Overview of the calculated mean nearest-neighbour distance and formation energy of crystals of space group P3m1

The mean nearest-neighbour distance and formation energy reported here for 18 crystals of space group P3m1 are calculated values. They were obtained with VASP, using LAK. The mean atomic mass is not a calculated quantity. It follows directly from the chemical formula.

| crystal | mean atomic mass (u) | mean nearest-neighbour distance (Å) | formation energy (eV/atom) |
|---|---|---|---|
| AlGaInP3 | 50.7 | 2.413 | -0.57 |
| ZrSiC2 | 35.8 | 1.991 | -0.12 |
| GaInN2 | 53.1 | 2.016 | -0.36 |
| ScGaN2 | 35.7 | 2.009 | -1.20 |
| BaTiTe3 | 113.6 | 3.009 | -0.86 |
| CsKSn2P2 | 78.6 | 2.913 | -0.42 |
| GdScO3 | 50.0 | 2.195 | -3.70 |
| TaWC | 125.6 | 2.155 | -0.35 |
| HfSiC2 | 57.6 | 1.981 | -0.18 |
| Al3SbN2 | 38.5 | 2.043 | -0.80 |
| TiMoSiC3 | 34.7 | 1.962 | 0.08 |
| TaWGe | 145.8 | 2.669 | 0.38 |
| Al5BP6 | 27.6 | 2.279 | -0.55 |
| Si5Sn3 | 62.1 | 2.507 | 0.28 |
| Cd2AsCl | 83.8 | 2.659 | -0.63 |
| TiSiC2 | 25.0 | 1.942 | -0.22 |
| Ge5C | 62.5 | 2.266 | 0.46 |
| MgSnN2 | 42.8 | 2.054 | -0.41 |

No clear relation between the mean nearest-neighbour distance and the formation energy is apparent in this table. The formation energy varies non-monotonically down the group in the series TiSiC2 -0.22 eV/atom, ZrSiC2 -0.12 eV/atom, HfSiC2 -0.18 eV/atom. The mean nearest-neighbour distance of GdScO3 is 2.195 Å, close to the 2.155 Å of TaWC, whereas the formation energy is -3.70 eV/atom for GdScO3 and -0.35 eV/atom for TaWC. Of the crystals listed, Ge5C has the highest formation energy (0.46 eV/atom) and GdScO3 the lowest formation energy (-3.70 eV/atom).